The following table summarizes the change in volume per atom and distance to the site's neighbours of 7 indium-doped crystals, as calculated with the unnamed code at the HSE06 level.

\begin{tabular}{lrrrr}
\hline
crystal & crystal structure & defect & change in volume (\%) & mean distance to neighbours (Å) \\
\hline
PdSe2 & Pa-3 & In-doped, cell of 24 atoms & 3.36 & 2.79 \\
PtSi & Pnma & In-doped, cell of 32 atoms & 2.25 & 2.77 \\
TaAl3 & I4/mmm & In-doped, cell of 36 atoms & 1.14 & 2.87 \\
Sc4GaPt3 & R-3m & In-doped, cell of 32 atoms & 1.05 & 3.07 \\
GaTe & rock salt & In-doped, cell of 54 atoms & 0.74 & 2.99 \\
La3SnO3 & C2/m & In-doped, cell of 28 atoms & -0.08 & 3.87 \\
GeSn4Te5 & I4 & In-doped, cell of 40 atoms & -0.44 & 3.18 \\
\hline
\end{tabular}

Of all entries, In-doped La3SnO3 shows the largest distance to the site's neighbours (3.87 Å) and In-doped PtSi the smallest (2.77 Å). In most cases, the change in volume per atom is smaller where the distance to the site's neighbours is larger. This tendency does not hold for In-doped PdSe2 and In-doped PtSi. Although In-doped PdSe2 has the larger distance to the site's neighbours of the two (2.79 Å against 2.77 Å), its change in volume per atom, 3.36 %, is larger than that of In-doped PtSi, 2.25 %.